Each row gives the band gap, effective electron mass and mean nearest-neighbour distance of one of 9 crystals of space group P-3m1, as calculated with PBEsol in VASP 6.6.1.

```
crystal,band gap (eV),electron mass (mₑ),mean nearest-neighbour distance (Å)
BaSr2Ti3O9,1.79,0.5,2.1182
Zr2CN4,2.02,0.8,1.7259
YInCu2O4,0.62,0.5,1.9159
RbKZrF6,6.85,3.3,2.1897
BaLi2MgP2O8,4.97,0.5,1.7126
CaBe2N2,1.83,0.6,1.8789
SrAg2Se2,0.41,0.1,2.7768
SiGeO4,3.88,0.5,1.6522
Mg4ZnHgO6,1.17,0.4,2.1354
```

Band gap and effective electron mass tend to rise together in this table. BaLi2MgP2O8 and CaBe2N2 do not fit. The band gap is larger for BaLi2MgP2O8 (4.97 eV against 1.83 eV), while the effective electron mass of BaLi2MgP2O8 is smaller (0.5 mₑ against 0.6 mₑ). The largest band gap in the table belongs to RbKZrF6 (6.85 eV), the smallest to SrAg2Se2 (0.41 eV).

As a rule, PBEsol yields band gaps below the measured ones.